Density and volume per atom for crystals of space group C2/m that contain antimony

The density and volume per atom given below for 13 crystals of space group C2/m that contain antimony were obtained from PBE calculations performed with GPAW. The mean atomic mass requires no calculation, being determined by the composition of each crystal.

```
crystal     density (g/cm³)  volume per atom (Å³)  mean atomic mass (u)
Mg3BiSb                4.88                  27.5                    81
NaSb2                  4.42                  33.4                    89
LaYRu4Sb4              8.55                  21.7                   112
CdSbS2Br               4.87                  25.8                    76
Sr2InSbN4              6.54                  14.9                    58
KSb2                   3.96                  39.5                    94
Tl2BiSbTe4             7.37                  35.2                   156
Na4PtRuSb4             5.62                  25.8                    88
Pd3BiSbSe2             8.74                  21.9                   115
RbSb2                  4.31                  42.2                   110
NbSb2                  8.11                  23.0                   112
Ba2BiSbS6              4.79                  27.7                    80
GeSnSb4Te8             6.48                  31.1                   121
```

The density and the volume per atom are inversely correlated in this set: a higher density is mostly accompanied by a smaller volume per atom. A comparison of Tl2BiSbTe4 and CdSbS2Br runs against this tendency. Tl2BiSbTe4 has the higher density of the two (7.37 g/cm³ against 4.87 g/cm³), while its volume per atom (35.2 Å³) is larger than that of CdSbS2Br (25.8 Å³). Because density equals the mean atomic mass divided by the volume per atom, the heavier atoms of Tl2BiSbTe4 (156 u, compared with 76 u for CdSbS2Br) make it the denser of the two, even though its volume per atom is larger.